The table lists the Debye temperature and longitudinal speed of sound of 12 crystals of three elements, calculated with PET-OMat-S in UPET 0.3.1.

```
crystal	elastic Debye temperature (K)	longitudinal speed of sound (km/s)
ScZr2N3 (Immm)	707	8.2
Nb2BP (P6_3/mmc)	619	7.6
Fe2SiGe (P2_1)	551	6.5
Hf3CN2 (C2/m)	499	5.9
Al3CoAg (P3m1)	452	6.0
VIn3O6 (R3)	433	6.1
Sc2MnS3 (Immm)	414	6.4
Ga3SbP2 (I-4m2)	329	4.9
MnCoSb (I-4m2)	304	4.7
Hf4CdPt (C2/m)	224	3.7
Lu2YCd3 (P-3m1)	209	3.4
CaAuSb (P6_3mc)	198	3.2
```

- Crystals with a higher Debye temperature mostly have a higher longitudinal speed of sound as well.
- Compare Hf3CN2 with Sc2MnS3: the Debye temperature is 499 K for Hf3CN2 and 414 K for Sc2MnS3, while the longitudinal speed of sound is 5.9 km/s and 6.4 km/s. So the crystal with the higher Debye temperature here has the lower longitudinal speed of sound.
- Splitting the table, we find a mean longitudinal speed of sound of 4.3 km/s for the 3 crystals that contain antimony and of 6.0 km/s for all others.